### Crystals that contain aluminium, computed shear modulus, elastic constant C13, density and bulk modulus

Below are shear modulus, elastic constant C13, density and bulk modulus of 7 crystals that contain aluminium. The values come from MACE-MPA-0+D3(BJ) calculations run in MACE 0.3.16.

| crystal | shear modulus (GPa) | C13 (GPa) | density (g/cm³) | bulk modulus (GPa) |
|---|---|---|---|---|
| AlInO3 (R3c) | 96 | 90 | 6.11 | 173.43 |
| LaAlTe3 (P3m1) | 11 | 12 | 5.26 | 20.88 |
| YScAl2O6 (R3) | 88 | 109 | 4.41 | 179.69 |
| LaScAl2O6 (P4/mmm) | 112 | 125 | 5.46 | 206.74 |
| ScAlBi2O6 (R3) | 59 | 48 | 7.78 | 112.35 |
| Al2SbAs (R3m) | 28 | 46 | 4.08 | 69.95 |
| ScAl2GaN4 (P4mm) | 140 | 160 | 4.89 | 221.09 |

Every crystal holds the same rank in elastic constant C13 as in bulk modulus. ScAl2GaN4 has the highest elastic constant C13, 160 GPa. LaAlTe3 has the lowest, 12 GPa. Averaged over the 4 crystals that contain scandium, elastic constant C13 is 110 GPa. Over the remaining crystals it is 49 GPa.